Crystals that contain antimony: formation energy and band gap

Below are 7 crystals that contain antimony. For each, the formation energy and band gap are given. The values come from PBEsol+D3 calculations in SIESTA 5.4.2.

| crystal | formation energy (eV/atom) | band gap (eV) |
|---|---|---|
| K2BiSbO6 (R3) | −1.4422 | 1.45 |
| BSbO4 (P6_422) | −1.3943 | 1.91 |
| Al6SbAs2P3 (Cm) | −0.4270 | 0.62 |
| Al6SbAs3N2 (P3m1) | −0.3905 | 0.00 |
| Bi2Sb2Te3Se3 (Pm) | −0.2470 | 0.18 |
| Ga5Sb4As (Imm2) | −0.1560 | 0.00 |
| Ga6SbAs3N2 (P3m1) | −0.1197 | 0.00 |

In most cases a larger band gap goes with a lower formation energy. This is a tendency, not a law. Not every pair fits. For BSbO4 the band gap is 1.91 eV and the formation energy is −1.3943 eV/atom. For K2BiSbO6 they are 1.45 eV and −1.4422 eV/atom. The formation energy of BSbO4 is higher, although its band gap is larger.